## Calculated band gap, elastic constant C12 and volume per atom for crystals that contain antimony

Using SIESTA 5.4.2 with RPBE, the band gap, elastic constant C12 and volume per atom were calculated for 6 crystals that contain antimony. The table below shows what came out. Unlike the other columns, the mean atomic mass needs no calculation of this kind. We can work it out from the formula alone.

| crystal | structure | band gap (eV) | mean atomic mass (u) | C12 (GPa) | volume per atom (Å³) |
|---|---|---|---|---|---|
| NiReSb | half-Heusler | 0.00 | 122 | 141 | 17.481 |
| In4Sb3As | P-43m | 0.00 | 112 | 27 | 36.213 |
| Al3SbAs2 | P3m1 | 0.65 | 59 | 32 | 26.523 |
| Al2SbAs | P-4m2 | 0.80 | 63 | 18 | 27.458 |
| Zr4Co4Sb3As | P-43m | 1.05 | 87 | 72 | 18.843 |
| AlSb | wurtzite | 1.04 | 74 | 30 | 30.921 |

Comparing any two crystals in the table, the one with the larger volume per atom will usually have the lower elastic constant C12. This is a general pattern rather than a rule without exceptions. In4Sb3As does not follow this pattern. Its volume per atom of 36.213 Å³ is larger than the 27.458 Å³ of Al2SbAs, yet its elastic constant C12, 27 GPa, is higher than that of Al2SbAs (18 GPa).

Among these crystals, the elastic constant C12 is highest for NiReSb, where it reaches 141 GPa. It is lowest for Al2SbAs, at 18 GPa. On average, the elastic constant C12 is 27 GPa for the 3 crystals that contain aluminium and 80 GPa for all the others.